**Calculated minimum direct gap, electron affinity and ionisation energy, films that contain magnesium**

Below: minimum direct gap, electron affinity and ionisation energy for 11 films that contain magnesium, as calculated with WC in SIESTA. The calculations started from structures already relaxed with PBE.

| crystal | crystal structure | film | minimum direct gap (eV) | electron affinity (eV) | ionisation energy (eV) |
|---|---|---|---|---|---|
| CaMgGe(110) | half-Heusler | 9.6 Å | 0.9 | 2.4 | 3.186 |
| Mg2ZnO3(001) | Immm | 9.1 Å | 1.5 | 2.7 | 4.208 |
| Mg2SiSnN4(100) | I-4 | 4.7 Å | 0.9 | 3.6 | 4.302 |
| MgCd4TeS4(100) | I-4m2 | 8.6 Å | 1.3 | 3.9 | 5.208 |
| MgZn2HgO4(11-20) | P3m1 | 8.4 Å | 0.8 | 4.4 | 5.274 |
| Mg3ZnO4(11-20) | P3m1 | 6.6 Å | 2.5 | 2.9 | 5.404 |
| MgCd2Te2Se(11-20) | P3m1 | 6.8 Å | 1.9 | 3.6 | 5.524 |
| Mg2ZnCdO4(010) | Cm | 6.7 Å | 1.8 | 3.8 | 5.564 |
| MgZnO2(11-20) | P3m1 | 6.6 Å | 2.3 | 3.3 | 5.622 |
| MgZnCdTe3(11-20) | P3m1 | 4.5 Å | 2.6 | 3.1 | 5.694 |
| Mg3HgSeS3(11-20) | P3m1 | 10.3 Å | 2.0 | 3.7 | 5.739 |

The highest ionisation energy in the table was found for Mg3HgSeS3(11-20), at 5.739 eV. The lowest ionisation energy was that of CaMgGe(110), at 3.186 eV. In most cases, a crystal with a larger minimum direct gap also showed a higher ionisation energy. One case ran the other way: Mg2ZnO3(001), with the larger minimum direct gap (1.5 eV against 0.8 eV for MgZn2HgO4(11-20)), had an ionisation energy of 4.208 eV, lower than the 5.274 eV of MgZn2HgO4(11-20). Another exception was found for Mg3ZnO4(11-20) and Mg2ZnCdO4(010). Mg3ZnO4(11-20) showed a larger minimum direct gap than Mg2ZnCdO4(010), 2.5 eV against 1.8 eV, while its ionisation energy was lower, 5.404 eV against 5.564 eV.